### The volume per atom and density of states near the Fermi level of crystals of three elements

For 8 crystals of three elements, the volume per atom and density of states near the Fermi level come from calculations with revPBE in SIESTA. The table collects them. The mean atomic mass comes from the formula, not from the calculations.

| crystal | structure | volume per atom (Å³) | DOS within 0.2 eV of the Fermi level (states/eV per atom) | mean atomic mass (u) |
|---|---|---|---|---|
| Ta3AlC | Pm-3m | 15.924 | 1.343 | 116 |
| Zr2GeSn | P3m1 | 24.921 | 0.747 | 93 |
| Mg2NiAu | P4/mmm | 16.626 | 0.448 | 76 |
| LaInSb | I4_1md | 32.697 | 0.444 | 125 |
| BaRu2Bi2 | I4/mmm | 27.510 | 0.410 | 151 |
| MgTl2C2 | P-3m1 | 18.405 | 0.399 | 91 |
| TaNbC2 | P4/mmm | 11.364 | 0.340 | 74 |
| PdPtSi2 | Pmn2_1 | 15.469 | 0.251 | 89 |

As a tendency, the volume per atom is larger in crystals whose mean atomic mass is higher. Ta3AlC and MgTl2C2 break the tendency. With 116 u, Ta3AlC has a higher mean atomic mass than MgTl2C2, which has 91 u. Yet the volume per atom of Ta3AlC, 15.924 Å³, is smaller than that of MgTl2C2, 18.405 Å³.